Computed values: work function and mean nearest-neighbour distance of films with (100) faces

The table lists the work function and mean nearest-neighbour distance of 9 films with (100) faces. All values were calculated with rev-vdW-DF2 in CP2K 2026.2.

| crystal | crystal structure | film | work function (eV) | mean nearest-neighbour distance (Å) |
|---|---|---|---|---|
| ZrHfO4(100) | Cmmm | 3.5 Å | 6.1 | 2.05 |
| YSc2In2N5(100) | C2/m | 9.5 Å | 5.3 | 2.20 |
| CuPt2Ge3(100) | – | 12 Å, Cu at the surface | 4.5 | 2.45 |
| AlSn2P3(100) | – | 12 Å, Al at the surface | 5.0 | 2.49 |
| PtGe2(100) | – | 12 Å, Ge at the surface | 4.9 | 2.49 |
| Nb3V2W3Si6Ge4(100) | – | 12 Å, V at the surface | 4.3 | 2.63 |
| TaPtWSi2Ge(100) | – | 8 Å, Pt at the surface | 5.1 | 2.64 |
| ZrTaWSi2Ge(100) | – | 8 Å, Zr at the surface | 3.3 | 2.68 |
| Nb2Mo3(100) | C2/m | 19.4 Å | 3.8 | 2.68 |

Where the work function is larger, the mean nearest-neighbour distance is mostly smaller. TaPtWSi2Ge(100) and CuPt2Ge3(100) break the tendency. With 5.1 eV, the work function of TaPtWSi2Ge(100) is larger than the 4.5 eV of CuPt2Ge3(100). Its mean nearest-neighbour distance, 2.64 Å, is larger than the 2.45 Å of CuPt2Ge3(100).